Density of states near the Fermi level, change in volume per atom and distance to the site's neighbours in a set of point defects in crystals that contain rhodium

The table below lists density of states near the Fermi level, change in volume per atom and distance to the site's neighbours for 8 point defects in crystals that contain rhodium, all calculated with PBEsol in Quantum ESPRESSO.

```
crystal,crystal structure,defect,DOS within 0.4 eV of the Fermi level (states/eV per atom),change in volume (%),mean distance to neighbours (Å)
Al5Rh4Ir,P4/m,"Hg-doped, cell of 30 atoms",0.253,1.86,2.68
Rh4SbAs,R-3m,14.3% P,0.427,-0.63,2.41
CuRh2Se4,spinel,3.12% As,0.380,-0.45,2.39
Ti2Ga2PtRh,P-6m2,25% Nb,0.553,0.89,2.83
LaIn5Rh,P4/mmm,"Hg-doped, cell of 28 atoms",0.356,-0.37,3.28
YRh2,cubic Laves,25% La,0.691,1.62,3.15
MgRh6P4,P-6m2,"As-doped, cell of 33 atoms",0.444,0.92,2.51
PtRhW6,P4/mmm,"Au-doped, cell of 32 atoms",0.826,0.25,2.81
```

In this table, distance to the site's neighbours and density of states near the Fermi level don't appear to be related in any clear way. With distance to the site's neighbours values of 2.83 Å and 2.81 Å, Ti2Ga2PtRh with 25% Nb and Au-doped PtRhW6 are nearly matched, whereas their density of states near the Fermi level comes out at 0.553 states/eV per atom and 0.826 states/eV per atom. Of all entries, Au-doped PtRhW6 shows the highest density of states near the Fermi level, 0.826 states/eV per atom, and Hg-doped Al5Rh4Ir the lowest, 0.253 states/eV per atom.